## Table of maximum zone-centre phonon frequency without LO shift and mean nearest-neighbour distance for crystals that contain selenium

Calculations with rVV10 in the unnamed plane-wave code gave the maximum zone-centre phonon frequency without LO shift and mean nearest-neighbour distance of 9 crystals that contain selenium. The table shows the results. Not all of these crystals may be possible to make. The calculations do not settle this, and some exist only on paper.

| crystal | max. phonon at Γ, no LO shift (cm⁻¹) | mean nearest-neighbour distance (Å) |
|---|---|---|
| H2SeC10O2F4 (P-1) | 3192.17 | 1.331 |
| Ga2Se3 (Pnma) | 292.40 | 2.448 |
| NbW3Se8 (P-6m2) | 301.55 | 2.589 |
| Ge7SnSe7S (Pm) | 279.61 | 2.607 |
| TaSnSe2S2 (P-3m1) | 336.72 | 2.627 |
| Ga2TeSe2 (R3m) | 210.52 | 2.686 |
| Sc2Se3 (Pnma) | 257.67 | 2.775 |
| Zr2Te3Se (P3m1) | 219.16 | 2.882 |
| Cd3SnTe2Se2 (Pm) | 138.68 | 2.918 |

The mean nearest-neighbour distance is largest for Cd3SnTe2Se2, at 2.918 Å. It is smallest for H2SeC10O2F4, at 1.331 Å. The mean nearest-neighbour distance and the maximum zone-centre phonon frequency without LO shift tend to move in opposite directions. A larger mean nearest-neighbour distance usually goes with a lower maximum zone-centre phonon frequency without LO shift. TaSnSe2S2 and Ga2Se3 break the pattern. The mean nearest-neighbour distance is 2.627 Å for TaSnSe2S2 and 2.448 Å for Ga2Se3. The maximum zone-centre phonon frequency without LO shift is 336.72 cm⁻¹ for TaSnSe2S2 and 292.40 cm⁻¹ for Ga2Se3, so that of TaSnSe2S2 is higher.